# Calculated values: density of states near the Fermi level, Fermi velocity and formation energy of crystals of space group P4mm

Each of the 9 crystals of space group P4mm below is given with its density of states near the Fermi level, Fermi velocity and formation energy. These were calculated with r2SCAN in the unnamed plane-wave code.

```
crystal   DOS within 0.2 eV of the Fermi level (states/eV per atom)  mean Fermi velocity (×10⁵ m/s)  formation energy (eV/atom)
TaAlCoRh                                                       0.59                             4.6                     -0.5666
CuIrMo2                                                        1.17                             2.3                      0.1484
TiCuAgRu                                                       0.30                             4.0                     -0.1401
TiWGe2                                                         0.48                             5.2                     -0.1378
TiCuRhW                                                        0.69                             2.8                     -0.1553
NbAlRhW                                                        0.73                             3.1                     -0.2956
Cu2AgPt                                                        0.32                             8.7                     -0.0253
NbCuPtRu                                                       0.28                             3.9                     -0.3523
CuPtMo2                                                        0.66                             3.0                      0.0179
```

A higher Fermi velocity goes with a lower density of states near the Fermi level in most cases here. Not every pair fits. For TiWGe2 the Fermi velocity is 5.2 ×10⁵ m/s, for NbCuPtRu it is 3.9 ×10⁵ m/s, so TiWGe2 has the higher Fermi velocity. Its density of states near the Fermi level, 0.48 states/eV per atom, is still higher than that of NbCuPtRu, 0.28 states/eV per atom. CuIrMo2 has the highest density of states near the Fermi level in the table, 1.17 states/eV per atom. NbCuPtRu has the lowest density of states near the Fermi level, 0.28 states/eV per atom.